Defect formation energy, maximum gap near the Fermi level and maximum atomic spin moment calculated for point defects in crystals that contain strontium

The table below gives defect formation energy, maximum gap near the Fermi level and maximum atomic spin moment for 11 point defects in crystals that contain strontium. All values were obtained from PBE calculations carried out in GPAW 26.7.0.

```
crystal    crystal structure                                                                  defect  defect formation energy (eV)  max. gap near the Fermi level (eV)  max. spin moment of an atom (μB)
SrS                rock salt                                        H interstitial, cell of 33 atoms                         1.937                                 1.3                              0.15
Sr3Ti2O7              I4/mmm                                            Ti vacancy, cell of 23 atoms                        14.610                                 1.6                              0.45
SrTiO3      cubic perovskite                                            Sr vacancy, cell of 39 atoms                         8.265                                 2.0                              0.00
BaSrTi2O6               Imm2                                            Ti vacancy, cell of 29 atoms                        14.281                                 2.3                              0.28
Sr2TiO4                 Fmmm     Ti vacancy, −2% biaxial strain in the (110) plane, cell of 34 atoms                        14.460                                 2.6                              0.38
SrI2                    Pnma                               I vacancy (3-fold site), cell of 23 atoms                         0.775                                 2.8                              0.03
SrMoO4                I4_1/a                                            Sr vacancy, cell of 23 atoms                        10.746                                 3.4                              0.26
Sr2CaO3                P-3m1  Ca vacancy, −2.4% biaxial strain in the (0001) plane, cell of 23 atoms                         8.135                                 3.5                              0.15
Sr2ZrSnO6               I4/m                                     Sr-on-Zr antisite, cell of 40 atoms                         8.514                                 4.0                              0.16
BaSr3F8                Pm-3m                                             F vacancy, cell of 23 atoms                         6.432                                 5.1                              0.03
BaSrF4                Pmn2_1                     F vacancy (next to 3 Ba and 1 Sr), cell of 23 atoms                         6.389                                 5.1                              0.03
```

As a rule, though not without exceptions, the crystals with the higher defect formation energies also show the larger maximum atomic spin moments. Compared with the H interstitial in SrS, the Sr vacancy in SrTiO3 has a higher defect formation energy (8.265 eV versus 1.937 eV) but a maximum atomic spin moment that is smaller (0.00 μB versus 0.15 μB), contrary to the general tendency. Averaged over the 7 crystals that contain oxygen, the maximum atomic spin moment is 0.24 μB. For the remaining crystals, the average is 0.06 μB. The largest maximum atomic spin moment in the table belongs to the Ti vacancy in Sr3Ti2O7 (0.45 μB), and the smallest to the Sr vacancy in SrTiO3 (0.00 μB).